## Calculated elastic constant C44, elastic constant C13, elastic constant C33 and minimum direct gap for crystals that contain bromine

For 8 crystals that contain bromine I calculated the elastic constant C44, elastic constant C13, elastic constant C33 and minimum direct gap with PBE+D3(BJ) in GPAW 26.7.0. The results are in the table that follows.

```
crystal,structure,C44 (GPa),C13 (GPa),C33 (GPa),minimum direct gap (eV)
TiPbBr6,R3,7,6.12,20,1.425
CuBr,wurtzite,8,41.15,80,0.531
Mg2PBr,R3m,8,14.88,37,0.474
CdHgI2Br2,P-4m2,5,11.56,15,1.269
CdIBr,P-4m2,7,11.19,15,1.858
Mg2AsBr,R3m,9,14.58,33,0.185
MoAsBr,R3m,25,22.87,70,0.788
TiPBr,P3m1,14,9.06,53,1.211
```

The minimum direct gap ranges from 0.185 eV for Mg2AsBr to 1.858 eV for CdIBr. Sorting the table by minimum direct gap puts most crystals in roughly the reverse order by elastic constant C13, so a larger minimum direct gap usually means a lower elastic constant C13. An example against the trend: CuBr has a larger minimum direct gap than Mg2AsBr, 0.531 eV compared with 0.185 eV, and still a higher elastic constant C13, 41.15 GPa compared with 14.58 GPa.